For 13 crystals that contain iron, the net spin moments per atom were calculated in GPAW at the PBEsol level and are listed below. Relaxation of the crystal structures had been carried out with PBE beforehand. The column for mean atomic mass follows from each formula and is not an output of the calculations.

| crystal | structure | net moment per atom (μB) | mean atomic mass (u) |
|---|---|---|---|
| Fe2CoAg | Pmmm | 1.75 | 69.62 |
| MnFeCo3Pt3 | P4mm | 1.51 | 109.10 |
| Fe3Ni3Pt2 | P-4m2 | 1.41 | 91.72 |
| Fe2PdRu | P4/mmm | 1.19 | 79.80 |
| FeCoAgPb | F-43m | 1.08 | 107.46 |
| GaFeNiPt | F-43m | 0.84 | 94.84 |
| ZrFe6Ge6 | P6/mmm | 0.82 | 66.31 |
| HfFe6Ge6 | P6/mmm | 0.78 | 73.03 |
| ScFeBi2O6 | R3 | 0.50 | 61.48 |
| LiFeC2O6 | R32 | 0.50 | 18.28 |
| CdFe4PbB4 | Cmmm | 0.43 | 58.62 |
| FeCoF4 | Cmmm | 0.24 | 31.80 |
| SrCaTiFeO6 | F-43m | 0.20 | 32.74 |

Net spin moment per atom ranges from 0.20 μB for SrCaTiFeO6 up to 1.75 μB for Fe2CoAg. Crystals with a higher mean atomic mass mostly have a larger net spin moment per atom as well, though not in every case. Compare FeCoAgPb with Fe2CoAg. The mean atomic mass of FeCoAgPb is higher (107.46 u against 69.62 u), yet its net spin moment per atom (1.08 μB) is smaller than that of Fe2CoAg (1.75 μB). GaFeNiPt and Fe2PdRu form a further exception. GaFeNiPt has the higher mean atomic mass (94.84 u against 79.80 u), yet its net spin moment per atom (0.84 μB) is smaller than that of Fe2PdRu (1.19 μB). Splitting the table, the 3 crystals that contain oxygen average 0.40 μB in net spin moment per atom, while the remaining ones average 1.00 μB.